Table of minimum direct gaps, calculated with LDA in SIESTA, covering 10 crystals that contain titanium. All crystal structures had first been relaxed with PBEsol. The mean atomic mass needs no calculation beyond the formula.

| crystal | structure | minimum direct gap (eV) | mean atomic mass (u) |
|---|---|---|---|
| ZrHf2TiO8 | P-42m | 3.34 | 52 |
| TiSO | P2_13 | 1.59 | 32 |
| TiSi2GeN4O2 | P1 | 2.56 | 26 |
| Ba2SrTi3O9 | Cmm2 | 2.07 | 43 |
| Hf2TiO6 | P-3m1 | 1.96 | 56 |
| BaSr2Ti3O9 | P4/mmm | 2.04 | 40 |
| HfTi2O6 | P-3m1 | 1.69 | 41 |
| Ba3HfTi2O9 | P4/mmm | 1.89 | 55 |
| HfTiO4 | P2_1 | 2.49 | 48 |
| TiCO4 | P6_3mc | 3.51 | 21 |

Of all entries, TiCO4 shows the largest minimum direct gap (3.51 eV) and TiSO the smallest (1.59 eV). Sorting by minimum direct gap does not put the mean atomic mass in any recognisable order.